Table of density and volume per atom for crystals that contain carbon

We calculated the density and volume per atom of 10 crystals that contain carbon with PBEsol+D4, using VASP 6.6.1, and collected the results in the table below. The mean atomic mass column is derived from the formula alone and is not part of the computed results.

| crystal | mean atomic mass (u) | density (g/cm³) | volume per atom (Å³) |
|---|---|---|---|
| CO2 (I-42d) | 14.7 | 3.2 | 7.54 |
| SiC (wurtzite) | 20.0 | 3.3 | 10.24 |
| SiC (P6_3mc) | 20.0 | 3.3 | 10.23 |
| GeCN2 (R-3m) | 28.2 | 3.6 | 12.92 |
| Sc2C (antifluorite) | 34.0 | 3.9 | 14.29 |
| ZrC (rock salt) | 51.6 | 6.8 | 12.63 |
| NbC (rock salt) | 52.5 | 8.0 | 10.90 |
| WC (rock salt) | 97.9 | 16.0 | 10.18 |
| WC (Cmmm) | 97.9 | 14.5 | 11.18 |
| WC (WC type) | 97.9 | 15.9 | 10.21 |

Looking at the volume per atom, Sc2C comes out on top with 14.29 Å³, and CO2 comes last with 7.54 Å³. In this table there is no clear relation between the volume per atom and the mean atomic mass.